Using SIESTA 5.4.2 and PBEsol+U, the maximum atomic spin moment and gap between filled and empty levels were calculated for 7 point defects in crystals that contain manganese. The results are tabulated below. The geometries were taken from an earlier relaxation performed with PBEsol.

| crystal | crystal structure | defect | max. spin moment of an atom (μB) | gap between filled and empty levels (eV) |
|---|---|---|---|---|
| Li2MnF6 | P4_2/mnm | Li vacancy, cell of 35 atoms | 2.8 | 0.0 |
| LiMnRhO4 | Imma | Mn vacancy, cell of 27 atoms | 3.1 | 0.0 |
| NaMnO2 | P-1 | Mn vacancy, cell of 31 atoms | 3.8 | 0.1 |
| MnMoO4 | P2/c | W-doped, cell of 24 atoms | 4.4 | 0.9 |
| MnWO4 | P2/c | Mo-doped, cell of 24 atoms | 4.5 | 1.1 |
| MnH4Cl2O2 | C2/m | Cr-doped, cell of 36 atoms | 4.6 | 2.7 |
| MnP2O6 | P-31m | Cl-doped, cell of 27 atoms | 4.7 | 0.3 |

In general, the maximum atomic spin moment rises with the gap between filled and empty levels, though not in every case. A case that does not fit is the comparison of Mo-doped MnWO4 (gap between filled and empty levels 1.1 eV, maximum atomic spin moment 4.5 μB) with Cl-doped MnP2O6 (gap between filled and empty levels 0.3 eV, maximum atomic spin moment 4.7 μB), where the larger gap between filled and empty levels is accompanied by a smaller maximum atomic spin moment.